### Density of states near the Fermi level and Fermi velocity of crystals of the CsCl type that contain ruthenium

The table below lists the density of states near the Fermi level and Fermi velocity of 6 crystals of the CsCl type that contain ruthenium, calculated with SCAN in VASP. Keep in mind that the mean atomic mass is taken from the formula and is not an output of the calculations.

```
crystal  mean atomic mass (u)  DOS within 0.2 eV of the Fermi level (states/eV per atom)  mean Fermi velocity (×10⁵ m/s)
TaRu                    141.0                                                       1.44                           3.211
TiRu                     74.5                                                       0.22                           6.665
ZrRu                     96.1                                                       0.24                           7.697
CoRu                     80.0                                                       1.16                           4.225
FeRu                     78.5                                                       1.33                           3.239
GaRu                     85.4                                                       0.81                           5.241
```

- In this set, a higher density of states near the Fermi level generally comes with a lower Fermi velocity, although the relation is not strict.
- ZrRu goes against the trend when set beside TiRu. Its density of states near the Fermi level is higher, 0.24 states/eV per atom against 0.22 states/eV per atom, while its Fermi velocity is higher, 7.697 ×10⁵ m/s against 6.665 ×10⁵ m/s.
- The Fermi velocity ranges from 3.211 ×10⁵ m/s for TaRu to 7.697 ×10⁵ m/s for ZrRu.